Maximum shift of a host atom and defect formation energy of germanium vacancies in crystals that contain germanium

Here you find 11 germanium vacancies in crystals that contain germanium with their maximum shift of a host atom and defect formation energy, all calculated with PBE using CP2K.

\begin{tabular}{lrrrr}
\hline
crystal & crystal structure & defect & max. shift of a host atom (Å) & defect formation energy (eV) \\
\hline
Si5Ge & I-4m2 & Ge vacancy, cell of 29 atoms & 0.485 & 3.4 \\
Si5Ge2 & R-3m & Ge vacancy (next to 1 Ge and 3 Si), cell of 41 atoms & 0.538 & 3.4 \\
SiGe3 & P-4m2 & Ge vacancy (next to 2 Ge and 2 Si), cell of 31 atoms & 0.352 & 3.1 \\
Si3Ge5 & P3m1 & Ge vacancy (site 2 of 5), cell of 31 atoms & 0.528 & 3.0 \\
ZnGeAs2 & I-42d & Ge vacancy, cell of 31 atoms & 0.270 & 3.0 \\
SiGe & Cm & Ge vacancy (site 1 of 5), cell of 29 atoms & 0.393 & 2.9 \\
Si5Ge4Sn & Imm2 & Ge vacancy (next to 2 Ge and 2 Si), cell of 49 atoms & 0.587 & 2.8 \\
SiGe2 & C2/m & Ge vacancy (site 3 of 4), cell of 35 atoms & 2.221 & 2.5 \\
GeAsSe & – & Ge vacancy (site 1 of 2), sheet, cell of 23 atoms & 0.940 & 2.3 \\
Si3Ge7 & R3m & Ge vacancy (site 1 of 7), cell of 29 atoms & 2.291 & 2.0 \\
Si4Ge3Sn & Pm & Ge vacancy (site 1 of 3), +0.75\% biaxial strain in the (100) plane, cell of 31 atoms & 2.061 & 1.4 \\
\hline
\end{tabular}

As a rule, where the defect formation energy is higher, the maximum shift of a host atom is smaller. There are exceptions, such as the Ge vacancy in Si5Ge and the Ge vacancy in ZnGeAs2: the Ge vacancy in Si5Ge has the higher defect formation energy (3.4 eV against 3.0 eV), yet its maximum shift of a host atom is larger (0.485 Å against 0.270 Å). The defects are neutral, and their energies are given for atoms exchanged with the pure elements.